We calculate density, band gap and mean nearest-neighbour distance for 17 crystals of space group Cm that contain arsenic with r2SCAN, running the unnamed code, and list the results below.

\begin{tabular}{lrrr}
\hline
crystal & density (g/cm³) & band gap (eV) & mean nearest-neighbour distance (Å) \\
\hline
Al2GaAsP2 & 3.4 & 1.784 & 2.382 \\
Al6Sb3AsP2 & 3.6 & 0.902 & 2.467 \\
AlGa5AsP5 & 4.0 & 0.851 & 2.314 \\
Al3Ga5As4P4 & 4.1 & 1.681 & 2.387 \\
AlBAs2 & 4.3 & 0.998 & 2.183 \\
Al5In3Sb4As4 & 4.6 & 0.419 & 2.551 \\
AlGa2InAsN3 & 5.1 & 0.000 & 1.978 \\
In2AsP & 5.1 & 0.520 & 2.580 \\
Ga4Sb2AsP & 5.2 & 0.000 & 2.462 \\
GaB5As6 & 5.3 & 0.755 & 2.097 \\
Ga4SbAs3 & 5.4 & 0.451 & 2.478 \\
GaInSbAs & 5.5 & 0.000 & 2.570 \\
GaIn7Sb7As & 5.6 & 0.000 & 2.747 \\
YScAsTe & 5.6 & 0.000 & 2.819 \\
Ga2AsN & 5.8 & 0.813 & 2.088 \\
GaB5Sb5As & 5.9 & 0.000 & 2.239 \\
Nb4As3P & 7.6 & 0.000 & 2.576 \\
\hline
\end{tabular}

Averaged over the 7 crystals that contain aluminium, the band gap is 0.948 eV, against 0.254 eV for the rest. The table shows the density mostly running against the band gap: larger band gap, lower density. Ga2AsN and AlGa2InAsN3 do not fit the tendency. With the larger band gap (0.813 eV against 0.000 eV), Ga2AsN still has the higher density (5.8 g/cm³ against 5.1 g/cm³). Whether each of these crystals can actually be made does not follow from the calculations, and some are known only on paper.